Computed values of density of states near the Fermi level and lattice parameter a for crystals of space group Pm that contain silicon

The table lists the density of states near the Fermi level and lattice parameter a of 8 crystals of space group Pm that contain silicon, all calculated with PBE in VASP 6.6.1.

| crystal | DOS within 0.2 eV of the Fermi level (states/eV per atom) | a (Å) |
|---|---|---|
| HfTi3Si2Ge2 | 0.30 | 5.15 |
| Ti2NiPt3Si2 | 0.68 | 4.88 |
| Ti2V2Si3Ge | 0.72 | 4.93 |
| CoNi3Si4 | 0.29 | 5.22 |
| Hf2TaNiSi4 | 0.45 | 5.11 |
| Pd3IrSi4 | 0.23 | 5.60 |
| Hf2TiSi4Ge | 0.45 | 5.29 |
| Pt2Ir2SiGe3 | 0.16 | 5.56 |

In most cases, a higher density of states near the Fermi level went with a smaller lattice parameter a. One counterexample was Hf2TiSi4Ge, whose density of states near the Fermi level of 0.45 states/eV per atom was higher than that of HfTi3Si2Ge2, at 0.30 states/eV per atom. Its lattice parameter a, 5.29 Å, was nevertheless larger than the 5.15 Å found for HfTi3Si2Ge2. Calculations of this kind did not show whether all of these crystals can be made, and some of them exist only on paper.